Below are calculated values of the band gap, effective hole mass and effective electron mass for 15 crystals of four elements, obtained with PBE in FLEUR MaX-R8.1. The mean atomic mass needs no calculation, as it follows from the formula alone.

```
crystal      structure  mean atomic mass (u)  band gap (eV)  hole mass (mₑ)  electron mass (mₑ)
TiSi2SnO8         Pmmm                    29          1.556             1.7               0.835
YAl2GaO6            R3                    31          4.065             2.1               0.380
AlBAsN            P3m1                    32          0.382             0.3               0.257
YSc2AlN4          P2/m                    33          0.322             0.3               0.220
ScAlCu2O4        P-3m1                    33          1.759             1.8               0.591
HfZn2SiO6           R3                    43          3.247             1.3               0.352
AlGaInP3          P3m1                    51          1.006             0.2               0.108
Al2GaAs2P        I-4m2                    51          1.307             0.2               0.124
Na2YAuCl6        Fm-3m                    54          1.856             0.8               0.394
Zn2Cd2SeS3        P3m1                    66          1.085             0.3               0.122
ZnCdHgS3          P3m1                    79          0.458             0.2               0.071
HfTl2As2S6         P-3                    84          1.629             0.6               1.094
Zr4Co4Sb3As      P-43m                    87          1.052             1.4               1.862
Be2HgTe2Se       I-4m2                    92          0.675             0.2               0.100
CsInTeSe          Fmmm                   114          1.465             0.6               0.415
```

The effective electron mass tends to follow the effective hole mass, being larger for most crystals whose effective hole mass is larger. A counterexample is YAl2GaO6, whose effective hole mass (2.1 mₑ) is larger than that of HfTl2As2S6 (0.6 mₑ) but whose effective electron mass (0.380 mₑ) is smaller than the value for HfTl2As2S6 (1.094 mₑ).